For this exercise we computed the lattice parameter a and formation energy of 9 crystals of space group Pm that contain hydrogen with MACE-MPA-0, using MACE, and collected the results in the following table. The mean atomic mass in the table is not a result of the calculations, since it follows directly from the chemical formula.

```
crystal     a (Å)  mean atomic mass (u)  formation energy (eV/atom)
GdYH2O4     4.370                 39.02                       -2.78
LaYH2O4     4.400                 36.73                       -2.77
YBiH2O4     4.397                 45.49                       -2.05
TiCdH2O4    4.759                 28.29                       -1.93
ZnSiH2O4    4.441                 19.93                       -1.81
Cs2AsPH4O8  5.066                 31.48                       -1.77
YAuH2O4     4.657                 43.99                       -1.53
CdGeH2O4    4.690                 31.38                       -1.40
KNaTe2H2    4.766                 53.22                       -0.48
```

On the whole, the lattice parameter a rises along with the formation energy: where the formation energy is higher, the lattice parameter a is usually larger too. You can see an exception in YAuH2O4 and TiCdH2O4: YAuH2O4 has the higher formation energy of the two, -1.53 eV/atom compared with -1.93 eV/atom, and still its lattice parameter a (4.657 Å) is smaller than that of TiCdH2O4 (4.759 Å). You will find one more exception when you look at CdGeH2O4 and Cs2AsPH4O8: the formation energy of CdGeH2O4 is higher, -1.40 eV/atom against -1.77 eV/atom, while its lattice parameter a is still smaller, 4.690 Å compared with 5.066 Å. Of all the crystals here, Cs2AsPH4O8 has the largest lattice parameter a (5.066 Å), while GdYH2O4 has the smallest (4.370 Å).